## Crystals that contain carbon: density of states near the Fermi level, degree of spin polarisation near the Fermi level and maximum atomic spin moment

The table below lists the density of states near the Fermi level, degree of spin polarisation near the Fermi level and maximum atomic spin moment of 10 crystals that contain carbon, all of which were calculated with r2SCAN in VASP. For the structures, I used geometries that had been relaxed earlier with PBE.

\begin{tabular}{lrrrr}
\hline
crystal & structure & DOS within 0.2 eV of the Fermi level (states/eV per atom) & degree of spin polarisation (\%) & max. spin moment of an atom (μB) \\
\hline
Co3SnC & Pm-3m & 0.38 & 40.5 & 1.02 \\
VGaGeC & P3m1 & 0.38 & 7.7 & 1.53 \\
CrMoC2 & R-3m & 0.43 & 23.5 & 2.33 \\
CoCuC2 & Amm2 & 0.47 & 23.8 & 1.70 \\
BaCoCO2 & P4/mmm & 0.51 & 46.6 & 1.41 \\
Mn6GaInC2 & P4/mmm & 0.55 & 23.8 & 3.21 \\
Mn6GaPbC2 & P4/mmm & 0.58 & 18.6 & 3.27 \\
Mn2FeSnC & P4/mmm & 0.75 & 51.1 & 2.87 \\
ScCr5Sn2C2 & I4/mmm & 0.79 & 39.6 & 2.98 \\
FeCO3 & R-3c & 0.85 & 100.0 & 3.69 \\
\hline
\end{tabular}

Taking only the 3 crystals that contain cobalt, the mean density of states near the Fermi level is 0.45 states/eV per atom, while for the remaining crystals it is 0.62 states/eV per atom. The density of states near the Fermi level and the maximum atomic spin moment appear to be linked, since a higher density of states near the Fermi level generally comes with a larger maximum atomic spin moment in this set. When BaCoCO2 and CrMoC2 are compared, the tendency is reversed: BaCoCO2 has the higher density of states near the Fermi level, 0.51 states/eV per atom against 0.43 states/eV per atom, yet its maximum atomic spin moment is smaller, 1.41 μB against 2.33 μB. Another case that goes against the trend involves Mn2FeSnC and Mn6GaInC2, where the density of states near the Fermi level of Mn2FeSnC (0.75 states/eV per atom) is higher than that of Mn6GaInC2 (0.55 states/eV per atom), while the maximum atomic spin moment of Mn2FeSnC, at 2.87 μB, is smaller than that of Mn6GaInC2, at 3.21 μB.